Results for films that contain silicon: surface energy relative to the bulk and H2, ionisation energy, minimum direct gap and electron affinity

For 6 films that contain silicon I computed the surface energy relative to the bulk and H2, ionisation energy, minimum direct gap and electron affinity with PBE in CP2K. The table gives the results.

| crystal | crystal structure | film | surface energy against bulk and H2 (J/m²) | ionisation energy (eV) | minimum direct gap (eV) | electron affinity (eV) |
|---|---|---|---|---|---|---|
| SiGe2Sn3(11-20) | P3m1 | 4.3 Å, H-capped | 0.27 | 5.09 | 1.9 | 3.49 |
| SiC(10-10) | wurtzite | 8.0 Å, H-capped | -0.06 | 4.97 | 3.2 | 1.91 |
| SiGe(11-20) | wurtzite | 7.9 Å, H-capped | 0.24 | 4.87 | 2.1 | 3.08 |
| Si2Ge3Sn(100) | I-4m2 | 4.1 Å, H-capped | 0.24 | 4.45 | 1.4 | 3.05 |
| Si3Sn(010) | Fmm2 | 9.7 Å, H-capped | 0.27 | 4.57 | 1.1 | 3.69 |
| Si4Ge(100) | C2/m | 11.3 Å, H-capped | 0.20 | 4.73 | 1.2 | 3.54 |

The ionisation energy ranges from 4.45 eV for Si2Ge3Sn(100) to 5.09 eV for SiGe2Sn3(11-20). Most crystals with a higher ionisation energy also have a larger minimum direct gap. Compared with SiC(10-10), SiGe2Sn3(11-20) has a higher ionisation energy (5.09 eV against 4.97 eV) and still a minimum direct gap that is smaller (1.9 eV against 3.2 eV).